Change in volume per atom, distance to the site's neighbours and maximum atomic spin moment of point defects in crystals that contain nickel

We calculated the change in volume per atom, distance to the site's neighbours and maximum atomic spin moment of 15 point defects in crystals that contain nickel with PBEsol in the unnamed plane-wave code. The table gives the values.

| crystal | crystal structure | defect | change in volume (%) | mean distance to neighbours (Å) | max. spin moment of an atom (μB) |
|---|---|---|---|---|---|
| InNi3 | Cu3Au type | Pd-doped, cell of 32 atoms | 1.199 | 2.662 | 0.28 |
| BaNiO2 | Cmcm | 12.5% Al | 0.264 | 1.852 | 0.37 |
| CdNi2O4 | I4_1/a | Al-doped, cell of 28 atoms | -3.476 | 1.818 | 0.87 |
| CaNi4O8 | R-3m | Pd-doped, cell of 26 atoms | 1.842 | 1.978 | 1.38 |
| Ta2NiO6 | P4_2/mnm | Al-doped, cell of 36 atoms | -0.858 | 1.957 | 1.39 |
| TiNi4SiO8 | F-43m | Ga-doped, cell of 28 atoms | 0.824 | 1.997 | 1.46 |
| TiNiO3 | R-3 | Nb-doped, cell of 40 atoms | 1.224 | 2.003 | 1.47 |
| Fe3Co10Ni | P3m1 | 16.7% Cr | -0.204 | 2.435 | 2.15 |
| Mn2CoNiP2 | P2_1/m | 25% Fe | -1.091 | 2.582 | 2.30 |
| FeCoNi | P3m1 | Zn-doped, cell of 27 atoms | 0.441 | 2.493 | 2.43 |
| Fe8Co5Ni3 | Cmmm | Ga-doped, cell of 32 atoms | -1.015 | 2.516 | 2.43 |
| Fe2Co3Ni3 | Pmmm | 8.33% Pt | 1.599 | 2.531 | 2.72 |
| NiPd2RuGe2 | P-4m2 | Fe-doped, cell of 24 atoms | -0.423 | 2.871 | 2.78 |
| CoNiPd2 | Pmm2 | 12.5% Fe | 0.239 | 2.601 | 3.01 |
| Fe4Ni7Pt5 | P-4m2 | 20% Ag | 0.655 | 2.598 | 3.03 |

Of the crystals in the table, Pd-doped CaNi4O8 had the largest change in volume per atom, at 1.842 %, and Al-doped CdNi2O4 the smallest change in volume per atom, at -3.476 %. Within this set, knowing the change in volume per atom of a crystal said little about its maximum atomic spin moment.